### Films that contain scandium: calculated density of states near the Fermi level and work function

Calculations with VASP at the r2SCAN+rVV10 level supply the density of states near the Fermi level and work function of the 10 films that contain scandium assembled in the table. Structural relaxation preceded the calculations and was performed with PBEsol.

| crystal | crystal structure | film | DOS within 0.2 eV of the Fermi level (states/eV per atom) | work function (eV) |
|---|---|---|---|---|
| La2Sc(10-10) | – | 10 Å, Sc at the surface | 1.89 | 3.478 |
| LiSc(110) | P4/mmm | 12.5 Å | 1.22 | 3.160 |
| ScAg(110) | CsCl type | 9.6 Å | 0.93 | 3.797 |
| ScVB2(010) | P2_1/m | 6.1 Å | 0.63 | 3.684 |
| MgScAg2(110) | – | 10 Å, Mg at the surface | 0.53 | 3.857 |
| ScAgGe(10-10) | – | 8 Å, Ag at the surface | 0.50 | 3.850 |
| ScZnAg2(110) | – | 10 Å, Zn at the surface | 0.47 | 4.138 |
| Sc2AgAuGe2(10-10) | – | 8 Å, Au at the surface | 0.47 | 4.130 |
| LiScAg2(110) | – | 10 Å, Li at the surface | 0.47 | 3.386 |
| ScB12(001) | Fm-3m | 3.7 Å | 0.36 | 6.035 |

Of the crystals in the table, ScB12(001) has the largest work function, at 6.035 eV, while LiSc(110) has the smallest, at 3.160 eV. The data suggest that the work function is generally smaller in crystals whose density of states near the Fermi level is higher. One departure from the trend concerns ScAg(110) and LiScAg2(110). Although the density of states near the Fermi level of ScAg(110) is higher, at 0.93 states/eV per atom compared with 0.47 states/eV per atom, its work function is larger, 3.797 eV against 3.386 eV.